Results for films with (001) faces that contain silicon: work function and density of states near the Fermi level

This table summarises the work function and density of states near the Fermi level of 8 films with (001) faces that contain silicon. Each value comes from an r2SCAN calculation run in VASP. Structural relaxation was carried out separately, using PBEsol, before the properties were calculated.

```
crystal,crystal structure,film,work function (eV),DOS within 0.2 eV of the Fermi level (states/eV per atom)
Hf3Ti2Si10(001),–,"9 Å, Ti at the surface",4.67,0.37
WMoSi4(001),I4_1/amd,15.6 Å,4.60,0.21
TiTaNi2Si4(001),–,"10 Å, Ta at the surface",4.03,0.59
La3YSi4(001),–,"12 Å, Y at the surface",3.71,0.83
SiP2(001),Pa-3,5.7 Å,4.72,0.08
HfSi2(001),Cmcm,7.3 Å,4.35,0.33
ZrSi2(001),Cmcm,3.7 Å,4.15,0.48
NiSi(001),Pnma,11.0 Å,4.46,0.36
```

At 4.72 eV, the work function of SiP2(001) is the largest in the set. At the other end, La3YSi4(001) has a work function of 3.71 eV. As a rule, though not in every case, the work function is smaller where the density of states near the Fermi level is higher. For Hf3Ti2Si10(001) and HfSi2(001) the pattern is reversed: Hf3Ti2Si10(001) has the higher density of states near the Fermi level (0.37 states/eV per atom vs 0.33 states/eV per atom) but the larger work function (4.67 eV vs 4.35 eV).